Calculations were carried out with UPET at the PET-OMat-S level for 11 crystals of space group Cmmm. The maximum zone-centre phonon frequency without LO shift, formation energy and Young's modulus obtained are listed below. No conclusion on whether each of these crystals can be made is drawn from calculations of this kind. Some exist only on paper.

```
crystal,"max. phonon at Γ, no LO shift (cm⁻¹)",formation energy (eV/atom),Young's modulus (GPa)
Li2MnCl4,327.66,-1.68,31
CdAuGe8,225.01,0.16,38
LaEuAl8,384.64,-0.33,70
NiAg3,209.90,0.17,90
NiCu9Pt2,235.92,-0.09,151
NbW,219.15,-0.03,170
TiNi2RuSi8,379.54,-0.30,176
MnFe3,307.43,0.03,208
YRhRu2Si2,433.23,-0.78,235
Cr5Co,308.94,0.09,256
ZrHfV2N4,657.22,-1.35,341
```

The highest maximum zone-centre phonon frequency without LO shift in the table is found for ZrHfV2N4 (657.22 cm⁻¹), and the lowest for NiAg3 (209.90 cm⁻¹). Where the formation energy is higher, the maximum zone-centre phonon frequency without LO shift is mostly lower. A departure from this tendency is seen for LaEuAl8 and Li2MnCl4. Although the formation energy of LaEuAl8 (-0.33 eV/atom) is higher than that of Li2MnCl4 (-1.68 eV/atom), its maximum zone-centre phonon frequency without LO shift is higher, at 384.64 cm⁻¹ against 327.66 cm⁻¹.